### Computed density and volume per atom for crystals that contain magnesium

Listed below are the density and volume per atom of 6 crystals that contain magnesium, as calculated with PET-MAD-S 1.6 in UPET 0.3.1. No calculation is required for the mean atomic mass, which is determined by the formula.

| crystal | structure | mean atomic mass (u) | density (g/cm³) | volume per atom (Å³) |
|---|---|---|---|---|
| Mg3Cd3Sb4 | P-42m | 89.72 | 4.990 | 29.86 |
| MgIn2SnAs4 | I-4 | 84.04 | 4.965 | 28.11 |
| Mg5In | P-62m | 39.39 | 2.906 | 22.51 |
| LiMg2Ag | Heusler | 40.86 | 3.746 | 18.11 |
| Mg2GeO4 | I-42d | 26.46 | 3.631 | 12.10 |
| MgH2 | rutile | 8.77 | 1.458 | 9.99 |

Crystals with a higher mean atomic mass tend to have a larger volume per atom as well. The tendency does not hold for LiMg2Ag and Mg5In. With a mean atomic mass of 40.86 u, LiMg2Ag exceeds Mg5In (39.39 u), but its volume per atom, 18.11 Å³, is smaller than that of Mg5In, 22.51 Å³.